Summary of energy above the bulk and band gap for sheets that contain tellurium

The table lists the energy above the bulk and band gap of 12 sheets that contain tellurium, calculated with PBE+D4 in CP2K.

```
crystal	form	energy above the bulk (J/m²)	band gap (eV)
Ga2TeSe	2 layers	0.33	1.05
Bi4Te2Se3S	2 layers	0.38	0.42
Bi2TeSe2	single layer	0.42	0.88
Bi2Te2Se	2 layers	0.42	0.55
BiSbTe3	single layer	0.43	0.81
BiSbTe2Se	2 layers	0.44	0.46
Bi2Sb2Te3Se3	single layer	0.45	0.39
Bi2SbAsTe5Se	single layer	0.45	0.59
Bi3SbTe6	2 layers	0.46	0.53
Sb2Te2Se	2 layers	0.48	0.46
GaSbTeSe2	3 layers	0.52	0.00
In2Te3	single layer	0.53	0.00
```

Where the band gap was larger, the energy above the bulk was usually lower. One exception was Bi2SbAsTe5Se: its band gap was larger than that of Bi4Te2Se3S (0.59 eV against 0.42 eV), yet its energy above the bulk was higher (0.45 J/m² against 0.38 J/m²).